Crystals of space group P4/mmm that contain sulfur: density and volume per atom

Calculated values (r2SCAN, the unnamed code) of the density and volume per atom for 16 crystals of space group P4/mmm that contain sulfur follow. The mean atomic mass column follows directly from each formula.

| crystal | density (g/cm³) | mean atomic mass (u) | volume per atom (Å³) |
|---|---|---|---|
| Sn2Pb2TeSe2S | 6.923 | 121.18 | 29.1 |
| LaSc2S4Cl | 2.841 | 49.06 | 28.7 |
| KBiS2 | 5.041 | 78.05 | 25.7 |
| MgZn3Bi2S | 6.190 | 95.78 | 25.7 |
| SrCaS2 | 3.127 | 47.95 | 25.5 |
| CaSn3SeS3 | 4.750 | 71.42 | 25.0 |
| LaNdS2 | 5.785 | 86.82 | 24.9 |
| MgPbSeS | 5.827 | 85.63 | 24.4 |
| CdPbS2 | 6.767 | 95.93 | 23.5 |
| ZnPbSeS | 6.807 | 95.90 | 23.4 |
| Yb2SeS | 8.211 | 114.28 | 23.1 |
| ZnHgTeS | 7.747 | 106.41 | 22.8 |
| Zn2In2Se3S | 6.161 | 78.67 | 21.2 |
| CuPbS2 | 6.786 | 83.72 | 20.5 |
| LuScS2 | 6.353 | 71.01 | 18.6 |
| BaSnSO2 | 5.953 | 64.02 | 17.9 |

Of all entries, Yb2SeS has the highest density, at 8.211 g/cm³, and LaSc2S4Cl the lowest, at 2.841 g/cm³. On the whole, sorting by density also sorts by mean atomic mass, with some departures. LuScS2 goes against this: its density is higher than that of LaNdS2 (6.353 g/cm³ against 5.785 g/cm³), yet its mean atomic mass is lower (71.01 u against 86.82 u). LaNdS2 is less dense than LuScS2 although its atoms are heavier. The reason is that they take up more room: 24.9 Å³ against 18.6 Å³ per atom. One more exception: for CuPbS2 the density is higher than for MgZn3Bi2S, 6.786 g/cm³ compared with 6.190 g/cm³, but the mean atomic mass is lower, 83.72 u compared with 95.78 u. Density is mean atomic mass over volume per atom. For MgZn3Bi2S the heavier atoms are outweighed by the larger volume per atom (25.7 Å³ against 20.5 Å³), so MgZn3Bi2S is less dense than CuPbS2.